Mean nearest-neighbour distance and density of crystals of space group P4/mmm that contain nitrogen

The mean nearest-neighbour distance and density of 12 crystals of space group P4/mmm that contain nitrogen are given in the table. All of them were obtained from calculations with PW91 in Quantum ESPRESSO 7.5.

<table>
<tr><th>crystal</th><th>mean nearest-neighbour distance (Å)</th><th>density (g/cm³)</th></tr>
<tr><td>AgAu2N</td><td>2.1519</td><td>10.64</td></tr>
<tr><td>HfTiCN</td><td>2.2200</td><td>9.45</td></tr>
<tr><td>HfTaCN</td><td>2.2497</td><td>13.93</td></tr>
<tr><td>ZrNbN2</td><td>2.2539</td><td>7.69</td></tr>
<tr><td>ZrHfN2</td><td>2.2829</td><td>10.37</td></tr>
<tr><td>YAlN2</td><td>2.2952</td><td>4.87</td></tr>
<tr><td>ZrHfCN</td><td>2.3101</td><td>9.93</td></tr>
<tr><td>Zr2CN</td><td>2.3241</td><td>6.88</td></tr>
<tr><td>YGaN2</td><td>2.3290</td><td>6.03</td></tr>
<tr><td>YScN2</td><td>2.3586</td><td>5.09</td></tr>
<tr><td>Y2PN</td><td>2.6627</td><td>4.87</td></tr>
<tr><td>La2PN</td><td>2.8635</td><td>5.69</td></tr>
</table>

La2PN has the largest mean nearest-neighbour distance in the table, at 2.8635 Å. The smallest mean nearest-neighbour distance belongs to AgAu2N, at 2.1519 Å. On the whole, the mean nearest-neighbour distance goes down as the density goes up: where the density is higher, the mean nearest-neighbour distance is mostly smaller. The tendency does not hold for YGaN2 and YAlN2. Although YGaN2 has a higher density (6.03 g/cm³ against 4.87 g/cm³), its mean nearest-neighbour distance (2.3290 Å) is larger than that of YAlN2 (2.2952 Å). The same kind of exception shows up for ZrHfN2 and HfTiCN. Going by density, ZrHfN2 is ahead with 10.37 g/cm³ to 9.45 g/cm³, and still its mean nearest-neighbour distance of 2.2829 Å is larger than the 2.2200 Å we get for HfTiCN.

With PW91, expect volumes slightly above measured values and densities slightly below them.